Table contents: substitution energy and density of states near the Fermi level of 6 point defects in crystals that contain magnesium, from r2SCAN calculations performed with VASP.

| crystal | crystal structure | defect | substitution energy (eV) | DOS within 0.4 eV of the Fermi level (states/eV per atom) |
|---|---|---|---|---|
| LaMgGa | P-62m | Sn-doped, cell of 27 atoms | -0.22 | 0.502 |
| Mg16ScAl12 | I-43m | Sn-doped, cell of 29 atoms | 0.30 | 0.377 |
| Mg2Pt | I4/mcm | Tl-doped, cell of 24 atoms | 0.98 | 0.302 |
| La2MgZn3Al4 | P-4m2 | Ga-doped, cell of 30 atoms | -0.08 | 0.311 |
| BaMg2Tl | Heusler | Sn-doped, cell of 32 atoms | -0.26 | 0.389 |
| MgSc | CsCl type | Pb-doped, cell of 32 atoms | -1.30 | 0.949 |

Pb-doped MgSc has the highest density of states near the Fermi level in the table (0.949 states/eV per atom), and Tl-doped Mg2Pt has the lowest density of states near the Fermi level (0.302 states/eV per atom). A higher substitution energy is mostly accompanied by a lower density of states near the Fermi level. For Sn-doped LaMgGa and Sn-doped BaMg2Tl the trend does not hold: Sn-doped LaMgGa has the higher substitution energy (-0.22 eV, -0.26 eV for Sn-doped BaMg2Tl), and its density of states near the Fermi level of 0.502 states/eV per atom is higher than the 0.389 states/eV per atom of Sn-doped BaMg2Tl.

Defect energies are computed for neutral defects, using the pure elements as the reference for exchanged atoms.